### Films that contain magnesium: work function and density of states near the Fermi level

For 15 films that contain magnesium, the work function and density of states near the Fermi level were calculated with PBEsol using Quantum ESPRESSO 7.5 and are given below.

```json
[
  {"crystal": "Sr2Mg(10-10)", "crystal structure": "–", "film": "11 Å, Mg at the surface", "work function (eV)": 2.9, "DOS within 0.2 eV of the Fermi level (states/eV per atom)": 1.30},
  {"crystal": "Mg2Zr5Hf3(11-20)", "crystal structure": "–", "film": "8 Å, Mg at the surface", "work function (eV)": 3.3, "DOS within 0.2 eV of the Fermi level (states/eV per atom)": 1.15},
  {"crystal": "LaMg2Ni(001)", "crystal structure": "Cmcm", "film": "12.4 Å", "work function (eV)": 3.3, "DOS within 0.2 eV of the Fermi level (states/eV per atom)": 0.55},
  {"crystal": "LiMgPb2(100)", "crystal structure": "–", "film": "11 Å, Li at the surface", "work function (eV)": 3.7, "DOS within 0.2 eV of the Fermi level (states/eV per atom)": 0.53},
  {"crystal": "Li2Mg(0001)", "crystal structure": "–", "film": "15 Å, Mg at the surface", "work function (eV)": 3.9, "DOS within 0.2 eV of the Fermi level (states/eV per atom)": 0.53},
  {"crystal": "Li2MgTl(110)", "crystal structure": "Heusler", "film": "4.7 Å", "work function (eV)": 3.4, "DOS within 0.2 eV of the Fermi level (states/eV per atom)": 0.49},
  {"crystal": "LiMgGa4Ir2(110)", "crystal structure": "–", "film": "8 Å, Mg at the surface", "work function (eV)": 3.9, "DOS within 0.2 eV of the Fermi level (states/eV per atom)": 0.47},
  {"crystal": "MgPb(001)", "crystal structure": "Pmma", "film": "21.4 Å", "work function (eV)": 3.9, "DOS within 0.2 eV of the Fermi level (states/eV per atom)": 0.42},
  {"crystal": "MgAl4(010)", "crystal structure": "P-1", "film": "4.7 Å", "work function (eV)": 4.3, "DOS within 0.2 eV of the Fermi level (states/eV per atom)": 0.40},
  {"crystal": "Mg3Au(0001)", "crystal structure": "P6_3/mmc", "film": "8.5 Å", "work function (eV)": 3.3, "DOS within 0.2 eV of the Fermi level (states/eV per atom)": 0.35},
  {"crystal": "MgCd3(0001)", "crystal structure": "P6_3/mmc", "film": "5.0 Å", "work function (eV)": 4.2, "DOS within 0.2 eV of the Fermi level (states/eV per atom)": 0.33},
  {"crystal": "CaMgSi4(11-20)", "crystal structure": "–", "film": "8 Å, Mg at the surface", "work function (eV)": 4.7, "DOS within 0.2 eV of the Fermi level (states/eV per atom)": 0.30},
  {"crystal": "Mg5Zn3Cu2O10(001)", "crystal structure": "–", "film": "11 Å, Cu at the surface", "work function (eV)": 4.8, "DOS within 0.2 eV of the Fermi level (states/eV per atom)": 0.23},
  {"crystal": "Mg2Al3B10(11-20)", "crystal structure": "–", "film": "8 Å, Mg at the surface", "work function (eV)": 4.3, "DOS within 0.2 eV of the Fermi level (states/eV per atom)": 0.21},
  {"crystal": "Mg2HgPbS4(110)", "crystal structure": "–", "film": "11 Å, Pb at the surface", "work function (eV)": 3.8, "DOS within 0.2 eV of the Fermi level (states/eV per atom)": 0.09}
]
```

A general tendency is observed for the work function to fall as the density of states near the Fermi level rises. The tendency is not followed by Li2Mg(0001) and Mg3Au(0001). Although the density of states near the Fermi level of Li2Mg(0001) is higher (0.53 states/eV per atom against 0.35 states/eV per atom), its work function is larger than that of Mg3Au(0001) (3.9 eV against 3.3 eV). A similar exception is presented by MgAl4(010) in comparison with Mg2HgPbS4(110). Although a higher density of states near the Fermi level is computed for MgAl4(010) (0.40 states/eV per atom, against 0.09 states/eV per atom for Mg2HgPbS4(110)), a work function of 4.3 eV is obtained, which is larger than the value of 3.8 eV for Mg2HgPbS4(110). Among the crystals listed, Sr2Mg(10-10) has the highest density of states near the Fermi level, at 1.30 states/eV per atom, and Mg2HgPbS4(110) the lowest, at 0.09 states/eV per atom.